For 8 crystals that contain oxygen, the minimum direct gaps were calculated with r2SCAN+D3(BJ), using VASP, and are given below. Before these calculations, all structures had been relaxed with PBE. The mean atomic mass was obtained from the formula of each crystal, not from the calculations.

```json
[
  {"crystal": "La2O3 (P-3m1)", "minimum direct gap (eV)": 4.361, "mean atomic mass (u)": 65.2},
  {"crystal": "SiO2 (I4_1/amd)", "minimum direct gap (eV)": 7.351, "mean atomic mass (u)": 20.0},
  {"crystal": "GaIn3O6 (R3)", "minimum direct gap (eV)": 1.898, "mean atomic mass (u)": 51.0},
  {"crystal": "Lu4Te3O3 (Cm)", "minimum direct gap (eV)": 1.337, "mean atomic mass (u)": 113.1},
  {"crystal": "SiO2 (P3_121)", "minimum direct gap (eV)": 6.606, "mean atomic mass (u)": 20.0},
  {"crystal": "Al2O3 (R-3c)", "minimum direct gap (eV)": 6.686, "mean atomic mass (u)": 20.4},
  {"crystal": "KLaSn2O6 (P4/mmm)", "minimum direct gap (eV)": 2.276, "mean atomic mass (u)": 51.1},
  {"crystal": "GaCuO2 (P6_3/mmc)", "minimum direct gap (eV)": 1.881, "mean atomic mass (u)": 41.3}
]
```

Of the crystals in the table, SiO2 (I4_1/amd) had the largest minimum direct gap, at 7.351 eV, and Lu4Te3O3 the smallest, at 1.337 eV. Where the mean atomic mass was higher, the minimum direct gap was usually smaller. One counterexample was La2O3, whose mean atomic mass of 65.2 u was higher than that of GaCuO2, at 41.3 u. Its minimum direct gap, 4.361 eV, was nevertheless larger than the 1.881 eV found for GaCuO2.